# Ionisation energy and band gap in films that contain aluminium

The table below lists the ionisation energy and band gap of 12 films that contain aluminium, all calculated with HSE06@PBE in GPAW. The atomic positions and cell shapes come from an earlier relaxation with PBEsol, a different method from the one used for the values themselves.

| crystal | crystal structure | film | ionisation energy (eV) | band gap (eV) |
|---|---|---|---|---|
| AlInO3(11-20) | R3m | 9.7 Å | 7.0 | 3.0 |
| InAlSb2(11-20) | P3m1 | 8.9 Å | 5.2 | 1.5 |
| TaAlO4(100) | C2/m | 17.4 Å | 8.9 | 5.7 |
| AlGa3As2P2(010) | Cm | 7.9 Å | 5.7 | 1.8 |
| LiAlS2(11-20) | P3m1 | 5.6 Å | 7.1 | 4.0 |
| AlGaO3(10-11) | R-3 | 8.1 Å | 8.6 | 4.6 |
| Al2CS(11-20) | P3m1 | 8.6 Å | 5.2 | 2.2 |
| Al2InP3(100) | I-4m2 | 4.0 Å | 6.1 | 2.6 |
| AlIn2P3(100) | I-4m2 | 6.1 Å | 5.7 | 1.1 |
| Al2O3(100) | C2/m | 5.7 Å | 8.4 | 6.1 |
| AlGaIn2P4(010) | Cm | 8.0 Å | 5.9 | 2.4 |
| LiAlF4(110) | P-43m | 8.8 Å | 11.5 | 8.9 |

Crystals with a higher ionisation energy tend to have a larger band gap as well. The tendency does not hold everywhere. Compared with Al2CS(11-20), AlIn2P3(100) has a higher ionisation energy (5.7 eV against 5.2 eV) but a smaller band gap (1.1 eV against 2.2 eV).